For 11 crystals of space group I4/mmm we calculated maximum zone-centre phonon frequency without LO shift, Debye temperature, longitudinal speed of sound and elastic constant C44 with PET-OMat-S, using UPET 0.3.1, and collected the results in the table.

| crystal | max. phonon at Γ, no LO shift (cm⁻¹) | elastic Debye temperature (K) | longitudinal speed of sound (km/s) | C44 (GPa) |
|---|---|---|---|---|
| MnNi2Cu2 | 270.66 | 390 | 4.9 | 109 |
| Co2NiPt | 240.61 | 393 | 4.8 | 118 |
| NiIr2Si6 | 378.25 | 300 | 5.3 | 46 |
| Mn2Co3Pt2 | 308.25 | 421 | 5.1 | 142 |
| Zr2TaN3 | 531.18 | 494 | 6.5 | 71 |
| HfTi2N3 | 586.67 | 635 | 7.4 | 116 |
| Ru8W | 220.66 | 467 | 6.1 | 207 |
| Pd3Ru2Si10 | 326.56 | 195 | 5.2 | 11 |
| CoNi2Ge6 | 243.43 | 280 | 4.7 | 28 |
| Ti2VN3 | 587.51 | 819 | 9.1 | 118 |
| K3Co2Cl7 | 241.29 | 235 | 4.0 | 9 |

Ti2VN3 tops the table in maximum zone-centre phonon frequency without LO shift with 587.51 cm⁻¹, while Ru8W comes last with 220.66 cm⁻¹. Crystals with a higher longitudinal speed of sound mostly have a higher maximum zone-centre phonon frequency without LO shift as well. Ru8W and MnNi2Cu2 go against this. The longitudinal speed of sound is 6.1 km/s for Ru8W and 4.9 km/s for MnNi2Cu2, while the maximum zone-centre phonon frequency without LO shift is 220.66 cm⁻¹ for Ru8W and 270.66 cm⁻¹ for MnNi2Cu2, so Ru8W has the lower maximum zone-centre phonon frequency without LO shift despite its higher longitudinal speed of sound.